The table lists band gap and effective electron mass for 6 crystals that contain carbon. All values were calculated with PBE+rVV10L in VASP 6.6.1. Structures were relaxed with PBEsol before these calculations.

```
crystal         band gap (eV)  electron mass (mₑ)
Sn2CO6 (C2)               1.4               0.319
SiC (P6_3mc)              2.2               0.351
Si5SnC6 (P3m1)            0.6               0.411
ZrSiC2 (R3m)              1.0               0.489
Ge2CO6 (C2)               3.7               0.514
HfSi5C6 (P3m1)            1.0               0.923
```

For effective electron mass, the top value is 0.923 mₑ, for HfSi5C6. The bottom value is 0.319 mₑ, for Sn2CO6. The band gap does not follow the effective electron mass in any clear way in these data.